Table of density, transverse speed of sound, Young's modulus and volume per atom for crystals of the Cu3Au type that contain palladium

The values in this table are density, transverse speed of sound, Young's modulus and volume per atom for 11 crystals of the Cu3Au type that contain palladium, calculated in SevenNet at the SevenNet-l3i5 level.

```
crystal  density (g/cm³)  transverse speed of sound (km/s)  Young's modulus (GPa)  volume per atom (Å³)
ScPd3               9.34                              2.32                    134                  16.2
Mn3Pd               9.47                              2.62                    182                  11.9
TiPd3              10.05                              2.42                    158                  15.2
VPd3               10.31                              2.53                    177                  14.9
FePd3              10.52                              2.58                    187                  14.8
CoPd3              10.81                              2.51                    183                  14.5
Pd3Rh              11.57                              2.28                    162                  15.1
Pd3Ru              11.63                              2.23                    158                  15.0
AuPd3              13.35                              1.85                    126                  16.1
Pd3Ir              13.97                              2.16                    177                  15.2
PdPt3              18.37                              1.79                    162                  15.6
```

- The transverse speed of sound is highest for Mn3Pd, with 2.62 km/s, and lowest for PdPt3, with 1.79 km/s.
- If you compare densities and transverse speeds of sound, the crystals with the higher densities mostly have the lower transverse speeds of sound.
- FePd3 goes against this. Its density is higher than that of ScPd3 (10.52 g/cm³ against 9.34 g/cm³), yet its transverse speed of sound is higher (2.58 km/s against 2.32 km/s).